**Calculated static permittivity, band gap and Poisson's ratio of crystals of space group I4_1/amd**

Listed below are 10 crystals of space group I4_1/amd together with their static permittivity, band gap and Poisson's ratio. All values were calculated with PBEsol using the unnamed plane-wave code.

| crystal | static relative permittivity | band gap (eV) | Poisson's ratio |
|---|---|---|---|
| ThGeO4 | 14.27 | 3.899 | 0.3517 |
| TiO2 | 50.57 | 2.108 | 0.3627 |
| ThSiO4 | 12.96 | 4.981 | 0.3473 |
| HfGeO4 | 13.87 | 4.176 | 0.3152 |
| SnO2 | 9.76 | 1.534 | 0.3517 |
| PaYO4 | 22.35 | 2.919 | 0.3135 |
| ZrGeO4 | 14.86 | 4.268 | 0.3191 |
| HfSiS4 | 14.75 | 1.571 | 0.2913 |
| ZrO2 | 15.82 | 3.898 | 0.4036 |
| TaBO4 | 14.50 | 3.586 | 0.2616 |

When the band gap and the static permittivity are compared across the table, no consistent relation is found. For TiO2, a static permittivity of 50.57 is calculated, which is the highest in the table. The lowest static permittivity is that of SnO2, 9.76.